Computed surface energy and mean nearest-neighbour distance across films that contain tantalum

The table below lists the surface energy and mean nearest-neighbour distance of 18 films that contain tantalum. I calculate all values with CHGNet 0.3.0 in the chgnet package.

| crystal | crystal structure | film | surface energy (J/m²) | mean nearest-neighbour distance (Å) |
|---|---|---|---|---|
| TaGe2(0001) | P6_222 | 6.8 Å | 0.77 | 2.6946 |
| TaC(001) | rock salt | 11.1 Å | 0.65 | 2.1999 |
| TaTe4(110) | P4/mcc | 13.8 Å | 0.01 | 2.8482 |
| TaVCdO6(010) | Cm | 3.7 Å | 0.42 | 1.8428 |
| MgTa2O6(001) | P4_2/mnm | 13.8 Å | 1.59 | 1.9392 |
| LiTaO3(11-20) | R3c | 5.1 Å | 0.82 | 1.8807 |
| Ta2AsP(010) | Imm2 | 3.4 Å | 1.38 | 2.4472 |
| NaTaO3(11-20) | R3c | 11.0 Å | 0.84 | 1.9921 |
| Ta2O5(010) | Cmmm | 6.5 Å | 0.50 | 1.9392 |
| TaPt3(100) | Pmmn | 9.1 Å | 0.81 | 2.6885 |
| TiTaAl8(110) | P2/m | 10.2 Å | 0.88 | 2.6988 |
| TaNbO5(100) | Pmn2_1 | 9.6 Å | 0.54 | 1.8860 |
| TiTaCoRu(110) | P4mm | 6.4 Å | 1.24 | 2.5580 |
| TaVO5(010) | P2_1/m | 9.3 Å | 0.44 | 1.8007 |
| HfTaN2(11-20) | P-6m2 | 4.5 Å | 1.20 | 2.0961 |
| Ta3SiGe5(001) | C2 | 20.3 Å | 0.74 | 2.6465 |
| TaSi2(001) | I4/mmm | 16.3 Å | 0.66 | 2.6375 |
| Ta2N(10-10) | P-31m | 18.2 Å | 1.62 | 2.1346 |

- The mean nearest-neighbour distance is largest for TaTe4(110), at 2.8482 Å, and smallest for TaVO5(010), at 1.8007 Å.
- I see no clear relation between the surface energy and the mean nearest-neighbour distance in this table.
- The surface energy hardly separates LiTaO3(11-20) (0.82 J/m²) from TaPt3(100) (0.81 J/m²), while the mean nearest-neighbour distance does: 1.8807 Å for LiTaO3(11-20), 2.6885 Å for TaPt3(100).